The table lists minimum direct gap and ionisation energy for 8 films with (11-20) faces that contain arsenic, all computed with r2SCAN in GPAW.

```
crystal,crystal structure,film,minimum direct gap (eV),ionisation energy (eV)
Ga2SbAs(11-20),P3m1,8.4 Å,1.5,5.19
Al2SbAs(11-20),R3m,10.5 Å,1.3,5.23
Al3SbAs2(11-20),P3m1,8.3 Å,1.5,5.37
AlGa2As3(11-20),P3m1,8.0 Å,1.8,5.39
Al4SbAs2P(11-20),P3m1,6.1 Å,1.0,5.42
GaInAs2(11-20),P3m1,4.1 Å,2.0,5.67
AlAs(11-20),wurtzite,10.0 Å,2.2,5.73
Al2GaAs3(11-20),P3m1,4.0 Å,2.3,5.80
```

- Al2GaAs3(11-20) tops the table in minimum direct gap with 2.3 eV, while Al4SbAs2P(11-20) sits at the bottom with 1.0 eV.
- The minimum direct gap and the ionisation energy tend to move together: larger minimum direct gap, higher ionisation energy.
- One exception is Ga2SbAs(11-20). Its minimum direct gap is larger than that of Al4SbAs2P(11-20) (1.5 eV vs 1.0 eV), but its ionisation energy is lower (5.19 eV vs 5.42 eV).
- The 4 crystals that contain antimony have a mean minimum direct gap of 1.3 eV, the others 2.1 eV.